Minimum direct gaps of crystals of space group P-3m1

The table below lists the minimum direct gaps of 6 crystals of space group P-3m1, calculated with LDA in Elk. All calculations started from structures that had been relaxed with PBE+D3(BJ). The mean atomic mass in the table was taken from the formula, not calculated.

```json
[
  {"crystal": "CdH2O2", "minimum direct gap (eV)": 1.86, "mean atomic mass (u)": 29.3},
  {"crystal": "Al2S3", "minimum direct gap (eV)": 1.68, "mean atomic mass (u)": 30.0},
  {"crystal": "Mo2SeS3", "minimum direct gap (eV)": 1.58, "mean atomic mass (u)": 61.2},
  {"crystal": "GaInS2", "minimum direct gap (eV)": 0.76, "mean atomic mass (u)": 62.2},
  {"crystal": "W2SeS3", "minimum direct gap (eV)": 1.67, "mean atomic mass (u)": 90.5},
  {"crystal": "HfSnSe4", "minimum direct gap (eV)": 0.82, "mean atomic mass (u)": 102.2}
]
```

The largest minimum direct gap in the table was found for CdH2O2, at 1.86 eV. The smallest minimum direct gap was that of GaInS2, at 0.76 eV. There was a general trend in the table for the minimum direct gap to be smaller when the mean atomic mass was higher. An exception to this was found in W2SeS3 compared with Mo2SeS3: 90.5 u against 61.2 u for the mean atomic mass, which is higher for W2SeS3, but 1.67 eV against 1.58 eV for the minimum direct gap, which is larger for W2SeS3. A similar mean atomic mass did not mean a similar minimum direct gap: Mo2SeS3 had 61.2 u and 1.58 eV, GaInS2 had 62.2 u and 0.76 eV.